This table covers 10 crystals of space group R3. For each, it gives the Poisson's ratio and mean nearest-neighbour distance, calculated with SevenNet-l3i5 in SevenNet.

```
crystal     Poisson's ratio  mean nearest-neighbour distance (Å)
LiAgBi2O6            0.4212                                 2.17
Mg2GeSnSe6           0.3741                                 2.63
Cd6Se5S              0.3647                                 2.64
Co4SiGe3             0.3484                                 2.35
ScIn5N6              0.3364                                 2.16
Mg2GeSnS6            0.3354                                 2.47
Zn2GePbO6            0.3334                                 1.98
HfZn2GeO6            0.3106                                 1.96
Mg2GeSnO6            0.2704                                 1.98
Si3Ge3N8             0.2646                                 1.78
```

A trend links the two properties. When the Poisson's ratio is higher, the mean nearest-neighbour distance is usually larger as well. LiAgBi2O6 and Cd6Se5S go against this trend. The Poisson's ratio of LiAgBi2O6 is higher (0.4212 against 0.3647). Yet its mean nearest-neighbour distance is smaller: 2.17 Å against 2.64 Å. LiAgBi2O6 has the highest Poisson's ratio, 0.4212. Si3Ge3N8 has the lowest Poisson's ratio, 0.2646. On average, the Poisson's ratio is 0.3196 for the 7 crystals that contain germanium. For the rest, it is 0.3741.